The band gaps of 7 crystals that contain caesium were calculated with HSE06@PBE, using GPAW, and are collected in the table. The crystal structures had been relaxed beforehand with PBEsol. The mean atomic mass is not a result of the calculations but follows directly from the chemical formula.

\begin{tabular}{lrr}
\hline
crystal & band gap (eV) & mean atomic mass (u) \\
\hline
Cs2SnPbI6 (P4/m) & 1.3 & 135.31 \\
CsRb3F4 (Pm-3m) & 7.2 & 58.16 \\
Cs5NaSe3 (P-62m) & 2.1 & 102.72 \\
Cs3GaO3 (C2/m) & 4.5 & 73.78 \\
Cs2NaTaS4 (Fddd) & 4.0 & 74.75 \\
Cs2Ba2BrCl5 (Cmmm) & 5.7 & 79.76 \\
Cs3LiBr4 (Pm-3m) & 4.6 & 90.66 \\
\hline
\end{tabular}

Among the entries, the largest band gap belongs to CsRb3F4, at 7.2 eV, and the smallest to Cs2SnPbI6, at 1.3 eV. The data show a tendency for the mean atomic mass to be lower in crystals whose band gap is larger. Comparing Cs2Ba2BrCl5 with Cs3GaO3 gives a counterexample. The band gap of Cs2Ba2BrCl5 (5.7 eV) exceeds that of Cs3GaO3 (4.5 eV), while the mean atomic mass of Cs2Ba2BrCl5 (79.76 u) is higher than that of Cs3GaO3 (73.78 u). Cs3LiBr4 and Cs2NaTaS4 do not follow the tendency either. The band gap of Cs3LiBr4 (4.6 eV) is larger than that of Cs2NaTaS4 (4.0 eV), and the mean atomic mass of Cs3LiBr4 (90.66 u) is nevertheless higher than that of Cs2NaTaS4 (74.75 u).